### Table of computed minimum optical phonon frequency, maximum zone-centre phonon frequency without LO shift and mean nearest-neighbour distance for crystals of four elements

We compute the minimum optical phonon frequency, maximum zone-centre phonon frequency without LO shift and mean nearest-neighbour distance of 13 crystals of four elements with LDA, using CP2K 2026.2, and collect the results in the table below. We obtain the mean atomic mass from the chemical formula, not from the calculations.

<table>
<tr><th>crystal</th><th>structure</th><th>min. optical phonon at Γ (cm⁻¹)</th><th>max. phonon at Γ, no LO shift (cm⁻¹)</th><th>mean atomic mass (u)</th><th>mean nearest-neighbour distance (Å)</th></tr>
<tr><td>AlGaB2N4</td><td>P-42m</td><td>278.0</td><td>957.6</td><td>22</td><td>1.69</td></tr>
<tr><td>AlGa2SbP2</td><td>P3m1</td><td>54.1</td><td>405.6</td><td>58</td><td>2.38</td></tr>
<tr><td>AlInSbAs</td><td>R3m</td><td>46.1</td><td>352.1</td><td>85</td><td>2.53</td></tr>
<tr><td>TiSnSe2S2</td><td>C2/m</td><td>-37.6</td><td>329.1</td><td>65</td><td>2.50</td></tr>
<tr><td>ZnHgSeS</td><td>P3m1</td><td>18.4</td><td>324.7</td><td>94</td><td>2.42</td></tr>
<tr><td>Zn2CdTe2S</td><td>Cm</td><td>44.0</td><td>309.6</td><td>88</td><td>2.45</td></tr>
<tr><td>Cs2CdSnCl6</td><td>P4/mmm</td><td>33.2</td><td>264.2</td><td>71</td><td>2.81</td></tr>
<tr><td>In4TeSe2S</td><td>P3m1</td><td>18.0</td><td>252.2</td><td>97</td><td>2.65</td></tr>
<tr><td>K2Ge2Br3Cl3</td><td>P-4m2</td><td>-101.3</td><td>222.0</td><td>57</td><td>2.80</td></tr>
<tr><td>SbAsTe2Se</td><td>P2_1/m</td><td>49.4</td><td>201.1</td><td>106</td><td>2.83</td></tr>
<tr><td>GaSbTeSe2</td><td>R3m</td><td>45.2</td><td>199.1</td><td>95</td><td>2.74</td></tr>
<tr><td>InBiSb2Te6</td><td>R3m</td><td>23.1</td><td>164.3</td><td>133</td><td>3.01</td></tr>
<tr><td>GeBiSbSe4</td><td>I-4m2</td><td>-125.7</td><td>136.0</td><td>103</td><td>2.79</td></tr>
</table>

The maximum zone-centre phonon frequency without LO shift and the mean nearest-neighbour distance run in opposite directions: where the maximum zone-centre phonon frequency without LO shift is higher, the mean nearest-neighbour distance is usually smaller. Cs2CdSnCl6 and GaSbTeSe2 illustrate a departure: the maximum zone-centre phonon frequency without LO shift is 264.2 cm⁻¹ for Cs2CdSnCl6 and 199.1 cm⁻¹ for GaSbTeSe2, but the mean nearest-neighbour distance of Cs2CdSnCl6 (2.81 Å) is larger than that of GaSbTeSe2 (2.74 Å). We list imaginary phonon frequencies as negative numbers. Any negative entry therefore indicates that the structure is unstable in the form given.